Formation energy and volume per atom of crystals of three elements

For 13 crystals of three elements, we collect here the formation energy and volume per atom as obtained from PBE calculations carried out in GPAW 26.7.0. Note that the mean atomic mass is determined by the composition, not by the calculations.

| crystal | formation energy (eV/atom) | volume per atom (Å³) | mean atomic mass (u) |
|---|---|---|---|
| RuWO4 (Pmmm) | -1.4660 | 11.02 | 58 |
| ZrRu2N3 (P-3m1) | 0.1123 | 11.12 | 56 |
| Zn2P2O7 (C2/m) | -1.8907 | 11.27 | 28 |
| Al3WN2 (Imm2) | -0.1427 | 11.60 | 49 |
| Fe9CoPt2 (P4/mmm) | -0.0576 | 12.67 | 79 |
| LaNbO4 (P2/c) | -3.1591 | 13.99 | 49 |
| Cu3SeC (Pmmm) | 0.5351 | 14.02 | 56 |
| Cu6AuSn (P4/mmm) | 0.0013 | 14.17 | 87 |
| MnFeSe2 (P-3m1) | -0.1899 | 16.62 | 67 |
| TaVSi2 (P-6m2) | 0.2861 | 19.91 | 72 |
| Ga5SbAs4 (Cm) | -0.2992 | 25.12 | 77 |
| GeSnTe2 (Fd-3m) | -0.1716 | 29.78 | 112 |
| Si2SnPb5 (Cm) | 0.2886 | 35.77 | 151 |

A higher mean atomic mass generally goes along with a larger volume per atom in this set. Among the departures from this tendency is RuWO4. Its mean atomic mass of 58 u exceeds the 49 u of LaNbO4, whereas its volume per atom (11.02 Å³) is smaller than the 13.99 Å³ found for LaNbO4.

Fe9CoPt2 and MnFeSe2 form one more exception. The mean atomic mass is higher for Fe9CoPt2 (79 u) than for MnFeSe2 (67 u), whereas the volume per atom of Fe9CoPt2 is smaller, with 12.67 Å³ against 16.62 Å³ for MnFeSe2. If we separate the 3 crystals that contain tin from the rest, their mean volume per atom is 26.57 Å³, against 14.73 Å³ for the others.